Below are the surface energy and mean nearest-neighbour distance of 17 films with (010) faces. The values come from PBE calculations done in SIESTA, not from measurement.

```
crystal          crystal structure    film  surface energy (J/m²)  mean nearest-neighbour distance (Å)
BaSnO2(010)                 P2_1/c   5.5 Å                    0.2                                2.234
Ta2O5(010)                    Pmmn  19.7 Å                    0.7                                1.922
LiTaO3(010)                   Cmcm   3.8 Å                    3.1                                1.906
MgZn3O4(010)                  Amm2  11.9 Å                    2.8                                1.940
BaSrCuO3(010)                 Imm2   4.0 Å                    0.9                                2.122
Pt3Ge(010)                    C2/m   3.9 Å                    1.9                                2.445
TiTaNbC3(010)                 Imm2   8.8 Å                    1.6                                2.135
NiSi(010)                     Pnma   8.4 Å                    2.0                                2.279
Ti2SO(010)                    Imm2   6.1 Å                    1.5                                2.105
PtIrO4(010)                   Cmmm  12.9 Å                    1.3                                1.983
TaAl(010)                     Cmmm  10.5 Å                    2.1                                2.792
HfTiN2(010)                   Pmmn   4.4 Å                    1.5                                2.148
HfSn3O8(010)                  Cmmm   3.4 Å                    1.6                                2.068
Li2AlGaO4(010)                C2/m   5.8 Å                    1.7                                1.897
YNi(010)                      Pnma   6.1 Å                    1.5                                2.617
AlGa2Sb2As(010)               Imm2   8.6 Å                    0.5                                2.597
NbMo2(010)                    Fmmm   6.8 Å                    2.8                                2.734
```

Of all entries, LiTaO3(010) has the highest surface energy (3.1 J/m²), while BaSnO2(010) has the lowest (0.2 J/m²). No clear tendency links the mean nearest-neighbour distance to the surface energy in this table. Compare Ta2O5(010) (mean nearest-neighbour distance 1.922 Å, surface energy 0.7 J/m²) with LiTaO3(010) (mean nearest-neighbour distance 1.906 Å, surface energy 3.1 J/m²): close in the first, clearly apart in the second.